In this example we consider 9 crystals that contain rubidium. For each of them the formation energy and mean nearest-neighbour distance were calculated at the PET-OMat-S level using UPET, and the results are collected in the following table.

| crystal | structure | formation energy (eV/atom) | mean nearest-neighbour distance (Å) |
|---|---|---|---|
| Rb2VCS | P-6m2 | 0.309 | 2.67 |
| Rb3NaH4 | Pmmm | -0.138 | 2.79 |
| RbAu5 | P6/mmm | -0.210 | 2.92 |
| CsRbFe4As4 | Cmmm | -0.271 | 2.60 |
| Rb2As3 | Fmmm | -0.412 | 2.92 |
| Rb2HfCdTe4 | P-6m2 | -0.576 | 2.99 |
| Rb4MoSe3S | R3m | -0.838 | 2.86 |
| RbAgCl2 | P-3m1 | -1.266 | 2.97 |
| RbLaCl4 | R-3m | -2.459 | 2.95 |

The table suggests an inverse connection between mean nearest-neighbour distance and formation energy. Crystals with a larger mean nearest-neighbour distance usually show a lower formation energy. The trend does not hold for Rb3NaH4 and CsRbFe4As4. Although the mean nearest-neighbour distance of Rb3NaH4 is larger (2.79 Å compared with 2.60 Å), its formation energy of -0.138 eV/atom is higher than the -0.271 eV/atom of CsRbFe4As4.

Another exception is found when Rb2HfCdTe4 is compared with RbLaCl4. The mean nearest-neighbour distance of Rb2HfCdTe4 is larger, at 2.99 Å compared with 2.95 Å for RbLaCl4, but its formation energy of -0.576 eV/atom is higher than the value of -2.459 eV/atom for RbLaCl4. Of the crystals in the table, Rb2VCS has the highest formation energy, 0.309 eV/atom, and RbLaCl4 has the lowest, -2.459 eV/atom.